Using PET-OMAD-S+D3(BJ) as implemented in UPET 0.3.1, the outward shift of the neighbours, maximum shift of a host atom and defect formation energy were computed for 10 point defects in crystals that contain arsenic. The table summarizes these values.

```
crystal	crystal structure	defect	mean outward shift of neighbours (Å)	max. shift of a host atom (Å)	defect formation energy (eV)
PtSbAs	P2_13	Sb-on-As antisite, cell of 48 atoms	0.091	0.117	0.20
Ga2SbAs	P-4m2	As-on-Ga antisite, cell of 32 atoms	0.084	0.124	1.49
Ga4As3P	Amm2	P-on-Ga antisite (next to 4 As), −1.5% biaxial strain in the (001) plane, cell of 48 atoms	-0.058	0.060	1.69
Sb2As2Te3Se3	R3m	Te vacancy (site 1 of 3), cell of 29 atoms	0.073	0.144	1.82
In2AsP	Pm	As vacancy (site 3 of 3), cell of 23 atoms	-0.272	0.470	2.23
Ga3AlAs4	P3m1	Ga vacancy (site 3 of 3), cell of 31 atoms	-0.233	0.374	3.23
AlGa2As3	Cm	Al vacancy (site 1 of 2), cell of 23 atoms	-0.239	0.370	3.42
Al6As3PN2	P31m	N vacancy, cell of 35 atoms	0.031	0.444	3.58
Ga2AsP	R3m	Ga vacancy (next to 1 As and 3 P), cell of 27 atoms	-0.315	0.586	3.92
Ca3Ag3AsP2	P-62m	Ca vacancy, cell of 26 atoms	-0.040	0.176	3.97
```

As a rule, though not without exceptions, the crystals whose outward shift of the neighbours is larger are those whose maximum shift of a host atom is smaller. The comparison of the Te vacancy in Sb2As2Te3Se3 with the P-on-Ga antisite in Ga4As3P runs against this pattern. Although the Te vacancy in Sb2As2Te3Se3 has a larger outward shift of the neighbours (0.073 Å versus -0.058 Å), its maximum shift of a host atom of 0.144 Å is larger than that of the P-on-Ga antisite in Ga4As3P (0.060 Å). The same kind of departure appears when the N vacancy in Al6As3PN2 is compared with the Al vacancy in AlGa2As3. At 0.031 Å, the outward shift of the neighbours of the N vacancy in Al6As3PN2 is larger than that of the Al vacancy in AlGa2As3, which is -0.239 Å, but the maximum shift of a host atom of the N vacancy in Al6As3PN2, at 0.444 Å, is larger than the value of 0.370 Å for the Al vacancy in AlGa2As3. Each defect is taken to be neutral, and its energy is computed for atoms exchanged with the pure elements.